**Computed shear modulus, mean nearest-neighbour distance and Debye temperature for selected crystals of space group P2/m**

We calculated the shear modulus, mean nearest-neighbour distance and Debye temperature for 10 crystals of space group P2/m with MACE-MPA-0 in MACE 0.3.16. The results are given in the table.

| crystal | shear modulus (GPa) | mean nearest-neighbour distance (Å) | elastic Debye temperature (K) |
|---|---|---|---|
| ZrHf2TiN4 | 136 | 2.232 | 542 |
| Ni5Pd | 86 | 2.491 | 443 |
| FeNiPdPt | 82 | 2.662 | 356 |
| TaNbMo2 | 78 | 2.759 | 341 |
| NaLiMn2O4 | 60 | 2.049 | 583 |
| ScInCu2O4 | 35 | 1.931 | 359 |
| BaSrBi4O12 | 26 | 2.211 | 255 |
| PdPtS2 | 26 | 2.343 | 227 |
| Pb8TeSe6S | 21 | 3.102 | 176 |
| HfNb3 | 21 | 2.849 | 182 |

When the crystals were compared by Debye temperature and by mean nearest-neighbour distance, a higher Debye temperature was mostly matched by a smaller mean nearest-neighbour distance. Comparing Ni5Pd with BaSrBi4O12 gave a counterexample. The Debye temperature of Ni5Pd, 443 K, was higher than that of BaSrBi4O12, 255 K, whereas its mean nearest-neighbour distance, 2.491 Å, was larger than the 2.211 Å found for BaSrBi4O12.

Another departure appeared when ZrHf2TiN4 was compared with ScInCu2O4. Although ZrHf2TiN4 had a higher Debye temperature (542 K versus 359 K), the mean nearest-neighbour distance we obtained for it, 2.232 Å, was larger than that of ScInCu2O4, which was 1.931 Å. The largest mean nearest-neighbour distance in the table belonged to Pb8TeSe6S, at 3.102 Å, while ScInCu2O4 had the smallest mean nearest-neighbour distance, at 1.931 Å. A useful comparison was that of FeNiPdPt with ScInCu2O4. Their Debye temperatures of 356 K and 359 K were almost equal, while their mean nearest-neighbour distances of 2.662 Å and 1.931 Å were not.